We start from a table of 8 crystals that contain silicon. The columns give the minimum direct gaps, which were obtained from LDA calculations run in Elk. The atomic positions and cell shapes were taken from a relaxation with PBEsol. The mean atomic mass needs no calculation of the electronic structure. The formula is enough to give it.

| crystal | structure | mean atomic mass (u) | minimum direct gap (eV) |
|---|---|---|---|
| SiGe | P-6m2 | 50.4 | 0.43 |
| Si5Ge3 | P-4m2 | 44.8 | 0.52 |
| SiSnC2 | R3m | 42.7 | 2.18 |
| CrSi2 | P6_222 | 36.1 | 0.49 |
| ZrSiC2 | P6_3mc | 35.8 | 0.83 |
| ZnSiN2 | P3m1 | 30.4 | 0.84 |
| ZnSiN2 | R3m | 30.4 | 0.81 |
| SiGeO4 | Cmmm | 27.5 | 2.99 |

The largest minimum direct gap in the table belongs to SiGeO4 (2.99 eV). The smallest belongs to SiGe (0.43 eV). As a rule, a higher mean atomic mass tends to come with a smaller minimum direct gap in this table, though not in every case. Compare SiSnC2 and ZnSiN2 (R3m). SiSnC2 has the higher mean atomic mass, 42.7 u against 30.4 u. But its minimum direct gap, 2.18 eV, is larger than the 0.81 eV of ZnSiN2 (R3m).